Calculated band gap, effective electron mass and mean nearest-neighbour distance are given for 12 crystals that contain zinc. The calculations used PBEsol+U and were run in VASP.

| crystal | band gap (eV) | electron mass (mₑ) | mean nearest-neighbour distance (Å) |
|---|---|---|---|
| ZnAl2Ga2CdO8 (Imm2) | 2.594 | 0.3 | 1.9485 |
| ZnAlGa3CdO8 (R3m) | 2.323 | 0.2 | 1.9616 |
| Mg5ZnO6 (C2/m) | 3.970 | 0.3 | 2.0948 |
| Sr2ZnTeO6 (Fm-3m) | 1.414 | 0.3 | 2.1054 |
| BaSrZnTeO6 (F-43m) | 1.094 | 0.2 | 2.1282 |
| Cs2MgZnF6 (Fm-3m) | 5.680 | 0.5 | 2.2561 |
| Zn5HgS6 (P3m1) | 1.124 | 0.2 | 2.2978 |
| Mg3Zn3SeS5 (P3m1) | 2.080 | 0.2 | 2.3532 |
| Mg2ZnHgTeS3 (Cm) | 1.336 | 0.2 | 2.4136 |
| ZnSiSbAs (I2_12_12_1) | 0.358 | 0.1 | 2.4601 |
| Mg2ZnHgTe4 (I-42m) | 1.060 | 0.1 | 2.6905 |
| Mg2ZnCdTe4 (P3m1) | 1.167 | 0.1 | 2.7290 |

A larger mean nearest-neighbour distance mostly goes with a smaller effective electron mass in this set. Cs2MgZnF6 and ZnAlGa3CdO8 do not follow this tendency. Cs2MgZnF6 has the larger mean nearest-neighbour distance (2.2561 Å against 1.9616 Å), but its effective electron mass (0.5 mₑ) is larger than that of ZnAlGa3CdO8 (0.2 mₑ). The mean nearest-neighbour distance ranges from 1.9485 Å for ZnAl2Ga2CdO8 to 2.7290 Å for Mg2ZnCdTe4.

Not all of these crystals are known to be obtainable, and calculations of this kind cannot settle this. Some exist only on paper.